Point defects in crystals that contain germanium: calculated change in volume per atom and distance to the site's neighbours

The table below lists the change in volume per atom and distance to the site's neighbours of 8 point defects in crystals that contain germanium. All values were calculated with PET-MAD-S 1.6 in UPET.

| crystal | crystal structure | defect | change in volume (%) | mean distance to neighbours (Å) |
|---|---|---|---|---|
| CaAgGe | P-62m | 16.7% In | 1.600 | 3.16 |
| V3Ge | Pm-3n | Mn-doped, cell of 32 atoms | -0.713 | 2.73 |
| Si4Ge7Sn | P3m1 | 25% P | -0.392 | 2.51 |
| GeSn | zinc blende | Ga-doped, cell of 32 atoms | -1.777 | 2.48 |
| Si3Ge | C2/m | 12.5% P | -0.904 | 2.36 |
| Si3Ge2 | C2/m | 16.7% Co | -12.218 | 2.35 |
| Si2Ge3Sn | P3m1 | 5.56% B | -1.609 | 2.17 |
| Si9Ge | Cm | 5.56% B | -4.280 | 2.07 |

A tendency was apparent for the distance to the site's neighbours to be larger in crystals whose change in volume per atom was larger. An exception to this tendency was Si4Ge7Sn with 25% P: its change in volume per atom was larger than that of Mn-doped V3Ge (-0.392 % against -0.713 %), yet its distance to the site's neighbours was smaller (2.51 Å against 2.73 Å). A mean change in volume per atom of -3.881 % was found for the 5 crystals that contain silicon, and one of -0.297 % for the rest. Among these crystals, Si3Ge2 with 16.7% Co had the smallest change in volume per atom (-12.218 %) and CaAgGe with 16.7% In the largest (1.600 %).